# Calculated longitudinal speed of sound, Poisson's ratio, mean nearest-neighbour distance and bulk modulus for crystals of space group P4/mmm

Here are 6 crystals of space group P4/mmm, each with its longitudinal speed of sound, Poisson's ratio, mean nearest-neighbour distance and bulk modulus. None of these numbers is measured. They come from MACE-MPA-0 calculations that I ran in MACE.

| crystal | longitudinal speed of sound (km/s) | Poisson's ratio | mean nearest-neighbour distance (Å) | bulk modulus (GPa) |
|---|---|---|---|---|
| AlGaFe2 | 5.39 | 0.2896 | 2.50 | 125.9 |
| InPbS2 | 3.59 | 0.3306 | 2.93 | 54.3 |
| AlCuPt6 | 4.26 | 0.3449 | 2.75 | 217.9 |
| Ba2TaGaO6 | 5.84 | 0.2475 | 2.17 | 140.7 |
| ZrHfTi2N4 | 7.36 | 0.2848 | 2.19 | 259.3 |
| ZrHf5N6 | 5.96 | 0.3008 | 2.26 | 276.6 |

Of all the crystals in the table, ZrHf5N6 has the highest bulk modulus, 276.6 GPa. The lowest bulk modulus, 54.3 GPa, belongs to InPbS2. Crystals with a higher longitudinal speed of sound mostly turn out to have a higher bulk modulus as well. The rule does not hold for AlGaFe2 compared with AlCuPt6. Its longitudinal speed of sound is higher (5.39 km/s versus 4.26 km/s), but its bulk modulus is lower (125.9 GPa versus 217.9 GPa).